For 6 crystals with the wurtzite structure, I calculated the band gap and lattice parameter a with revPBE in SIESTA 5.4.2. The results are in the table below.

| crystal | band gap (eV) | a (Å) |
|---|---|---|
| HfN | 0.000 | 3.495 |
| SiSn | 0.155 | 4.321 |
| InP | 0.457 | 4.257 |
| AlSb | 1.012 | 4.428 |
| MgTe | 2.499 | 4.664 |
| BN | 5.409 | 2.562 |

The lattice parameter a does not follow the band gap in any clear way here.